## Substitution energy and distance to the site's neighbours in carbon-doped crystals that contain nitrogen

With SevenNet-l3i5+D3(BJ) in SevenNet, we calculate the substitution energy and distance to the site's neighbours of 15 carbon-doped crystals that contain nitrogen and list them below.

```
crystal   crystal structure                                                               defect  substitution energy (eV)  mean distance to neighbours (Å)
Ga4As2PN                I-4                                            C-doped, cell of 32 atoms                     0.933                           1.9896
Ga3P2N                 P3m1                                            C-doped, cell of 24 atoms                     1.372                           2.0421
B3PN2                   R32                                            C-doped, cell of 36 atoms                     2.501                           1.4918
GaN             zinc blende                                            C-doped, cell of 32 atoms                     2.832                           1.9342
ZnGeN2                 P3m1                                            C-doped, cell of 36 atoms                     3.386                           1.9528
Ca3BN3               P4/mmm                                            C-doped, cell of 28 atoms                     3.445                           1.4434
YSc4GaN6               P2/m                                            C-doped, cell of 24 atoms                     3.464                           2.2567
Sc3Al2N5               R-3m                                            C-doped, cell of 40 atoms                     3.468                           2.1429
ScIn3N4                P3m1                                            C-doped, cell of 32 atoms                     3.472                           2.1491
Si2N2O               Cmc2_1                                            C-doped, cell of 30 atoms                     3.574                           1.7741
GaAl3N4               Pm-3m                                            C-doped, cell of 32 atoms                     3.696                           2.0241
Si3N4                P6_3/m                                            C-doped, cell of 28 atoms                     3.831                           1.7721
BaSi6N8                Imm2                                            C-doped, cell of 30 atoms                     3.921                           1.7461
LaBN2                   P-1                                            C-doped, cell of 24 atoms                     4.156                           1.5395
AlN                wurtzite  C-doped, +2.4% biaxial strain in the (0001) plane, cell of 48 atoms                     4.461                           1.9545
```

C-doped YSc4GaN6 has the largest distance to the site's neighbours in the table, 2.2567 Å, and C-doped Ca3BN3 has the smallest distance to the site's neighbours, 1.4434 Å. We see no clear link between the substitution energy and the distance to the site's neighbours here. Splitting the table, we find a mean distance to the site's neighbours of 1.4916 Å among the 3 crystals that contain boron and 1.9782 Å among the remaining ones.